Using CP2K and LDA, I worked out the density and volume per atom of 16 crystals of space group P3m1. The results are gathered in the table. The mean atomic mass in the table follows from the formula alone, not from any calculation.

| crystal | mean atomic mass (u) | density (g/cm³) | volume per atom (Å³) |
|---|---|---|---|
| CdSiBi2 | 139.61 | 7.12 | 32.55 |
| Cd4TeSe3 | 101.77 | 5.82 | 29.02 |
| Ga2GeSb2Te7 | 112.40 | 6.68 | 27.94 |
| AlIn3As4 | 83.89 | 5.31 | 26.24 |
| Ga2Tl2Se3S | 102.15 | 6.62 | 25.60 |
| Al2SbAs | 62.66 | 4.12 | 25.27 |
| GaSbTeSe2 | 95.41 | 6.39 | 24.80 |
| SiGe5Sn2 | 78.58 | 5.39 | 24.22 |
| Al8Te2Se3S3 | 50.26 | 3.46 | 24.11 |
| Al8Sb3As4N | 55.93 | 4.07 | 22.83 |
| Mg2Zn2TeS3 | 50.39 | 3.70 | 22.62 |
| GaBSbP | 58.32 | 5.21 | 18.58 |
| TiMoSeS3 | 53.16 | 4.90 | 18.01 |
| AlGePbH | 76.95 | 7.21 | 17.73 |
| Si6GePb2C7 | 46.23 | 5.82 | 13.19 |
| TiC | 29.94 | 4.63 | 10.73 |

AlGePbH has the highest density here (7.21 g/cm³), while Al8Te2Se3S3 sits at the other end with 3.46 g/cm³. Crystals with a higher mean atomic mass mostly turn out to have a higher density as well. The rule does not hold for Al2SbAs compared with Si6GePb2C7. Its mean atomic mass is higher (62.66 u versus 46.23 u), but its density is lower (4.12 g/cm³ versus 5.82 g/cm³). It may seem surprising that Al2SbAs, with its heavier atoms, is the less dense of the two. The explanation is the space each atom occupies, 25.27 Å³ for Al2SbAs against 13.19 Å³ for Si6GePb2C7. Because density is mean atomic mass over volume per atom, the larger volume outweighs the heavier mass.